For 7 crystals that contain sulfur I calculated the effective electron mass and band gap with LDA, using VASP 6.6.1. The results are in the table. All structures had been relaxed with r2SCAN first, and the calculations here were done on those.

```
crystal            electron mass (mₑ)  band gap (eV)
MgIn4HgS8 (F-43m)               0.084           0.70
CaCu2SnSe3S (Cm)                0.103           0.36
Mg6Se5S (P-62m)                 0.144           2.32
Ga2CdS4 (Ama2)                  0.208           0.85
AgHgSI (Pmma)                   0.234           1.06
Cu2S (P4_32_12)                 0.252           0.53
Sn2SeS3 (Imm2)                  0.385           0.61
```

Mg6Se5S had the largest band gap in the table (2.32 eV), and CaCu2SnSe3S had the smallest band gap (0.36 eV). In this table the band gap and the effective electron mass showed no clear relation.